# Results for crystals with the Heusler structure: net spin moment per atom and Fermi velocity

Below, the net spin moment per atom and Fermi velocity are listed for 7 crystals with the Heusler structure. These values were obtained from calculations with WC in FLEUR. The calculations were done on structures that had previously been relaxed with PBEsol. The mean atomic mass is not a result of the calculations but follows directly from the formula.

```
crystal	mean atomic mass (u)	net moment per atom (μB)	mean Fermi velocity (×10⁵ m/s)
ZnCo2Ge	63.97	0.0	2.6
AlFeCo2	50.17	1.2	6.1
MnNi2Sn	72.76	1.0	4.4
CrFe2Si	47.94	0.5	1.1
FeRu2Pb	116.30	1.0	3.7
AlFe2Mo	58.66	0.2	1.9
MnGaNi2	60.51	1.0	4.1
```

A tendency can be seen for the net spin moment per atom to be larger where the Fermi velocity is higher. This does not hold for ZnCo2Ge and CrFe2Si. The Fermi velocity of ZnCo2Ge is higher (2.6 ×10⁵ m/s against 1.1 ×10⁵ m/s), but its net spin moment per atom is smaller, at 0.0 μB against 0.5 μB.